Using VASP with r2SCAN, we calculated the maximum shift of a host atom, gap between filled and empty levels and outward shift of the neighbours of 8 point defects in crystals that contain tin, and the results are collected in the table.

```
crystal   crystal structure                                                     defect  max. shift of a host atom (Å)  gap between filled and empty levels (eV)  mean outward shift of neighbours (Å)
SiGeSnN4               Imma                               Sn vacancy, cell of 27 atoms                          0.503                                      0.33                                   0.2
Si14GeSn              P-4m2          Sn-on-Si antisite (site 1 of 4), cell of 32 atoms                          0.171                                      0.42                                   0.2
GeSn3O8                 R-3                               Sn vacancy, cell of 23 atoms                          0.293                                      0.33                                   0.1
SnBiSbS4                  –                 Bi-on-Sb antisite, sheet, cell of 28 atoms                          0.247                                      0.91                                   0.0
Ge7Sn5                   C2                 Ge vacancy (site 1 of 4), cell of 23 atoms                          0.922                                      0.00                                  -0.1
Sn4Se3S5                R3m  S-on-Sn antisite (next to 3 S and 3 Se), cell of 24 atoms                          0.125                                      0.99                                  -0.1
Si5Sn3                 Cmm2       Sn vacancy (next to 3 Si and 1 Sn), cell of 31 atoms                          0.716                                      0.00                                  -0.4
Si3Sn                  P3m1                Si vacancy (next to 4 Si), cell of 35 atoms                          2.262                                      0.00                                  -0.6
```

Splitting the table, the 4 crystals that contain silicon average 0.19 eV in gap between filled and empty levels, while the others average 0.56 eV. In general, a larger gap between filled and empty levels goes with a smaller maximum shift of a host atom in this table. Consider the Bi-on-Sb antisite in SnBiSbS4 and the Sn-on-Si antisite in Si14GeSn. Although the gap between filled and empty levels of the Bi-on-Sb antisite in SnBiSbS4 is larger (0.91 eV against 0.42 eV), its maximum shift of a host atom is larger: 0.247 Å against 0.171 Å.